Crystals of space group Cmm2 and their density and mean nearest-neighbour distance

I calculated the density and mean nearest-neighbour distance of 14 crystals of space group Cmm2 with PBEsol, running SIESTA, and set out the values in the table below. The mean atomic mass in the table is not a result of the calculations. It follows directly from the chemical formula.

| crystal | density (g/cm³) | mean atomic mass (u) | mean nearest-neighbour distance (Å) |
|---|---|---|---|
| ZnCd3Se2S2 | 5.11 | 78 | 2.4647 |
| Li2Zn5Pt5 | 11.14 | 110 | 2.5574 |
| TiVW2O8 | 7.79 | 50 | 1.9260 |
| TiVW2S8 | 5.51 | 60 | 2.3231 |
| Zr2HfTiO8 | 6.17 | 45 | 2.0177 |
| Nb2MoO8 | 4.44 | 37 | 1.8604 |
| MgCd3Se2S2 | 4.60 | 73 | 2.5315 |
| TaNbAlMo3 | 10.19 | 98 | 2.7117 |
| Si2GeSnO8 | 5.52 | 31 | 1.8269 |
| YNbV5Sn6 | 7.84 | 88 | 2.7965 |
| TaNbW2O8 | 9.35 | 64 | 1.9921 |
| AlIn3P2N2 | 5.10 | 58 | 2.1649 |
| TaNbNiMo3 | 11.25 | 103 | 2.6084 |
| TaCu3Te2Se2 | 6.85 | 98 | 2.4837 |

The mean nearest-neighbour distance ranges from 1.8269 Å for Si2GeSnO8 to 2.7965 Å for YNbV5Sn6. Looking down the table, I see that the crystals with a larger mean nearest-neighbour distance mostly show a higher mean atomic mass too. A counterexample: YNbV5Sn6 (mean nearest-neighbour distance 2.7965 Å, mean atomic mass 88 u) and Li2Zn5Pt5 (mean nearest-neighbour distance 2.5574 Å, mean atomic mass 110 u). The mean nearest-neighbour distance of YNbV5Sn6 is larger, yet its mean atomic mass is lower. With a mean nearest-neighbour distance of 2.5574 Å, Li2Zn5Pt5 is very close to MgCd3Se2S2 at 2.5315 Å. The mean atomic mass, on the other hand, is 110 u for Li2Zn5Pt5 and 73 u for MgCd3Se2S2.